### Computed values for crystals of space group Pmmn that contain silicon: volume per atom and density

Calculations with PBE in VASP gave the volume per atom and density of 11 crystals of space group Pmmn that contain silicon. The table below shows the results. The mean atomic mass depends only on the formula. The calculations do not affect it.

```
crystal,volume per atom (Å³),mean atomic mass (u),density (g/cm³)
ZrTaSi2,17.209,82.1,7.921
Zr2SiC,16.268,55.6,5.679
TiNbSiGe,15.960,60.4,6.282
TiTaSiGe,15.931,82.4,8.587
HfPd4Si,15.799,105.4,11.075
Hf2SiC,15.781,99.3,10.445
Pt4SiGe,15.699,146.8,15.532
Pd4SiGe,14.910,87.7,9.771
PdSi,14.459,67.3,7.723
WMoSi4,13.604,65.4,7.977
CoNiSi4,12.990,38.3,4.899
```

Of the crystals in the table, ZrTaSi2 has the largest volume per atom, at 17.209 Å³. CoNiSi4 has the smallest, at 12.990 Å³. No clear link between the mean atomic mass and the volume per atom appears in these data.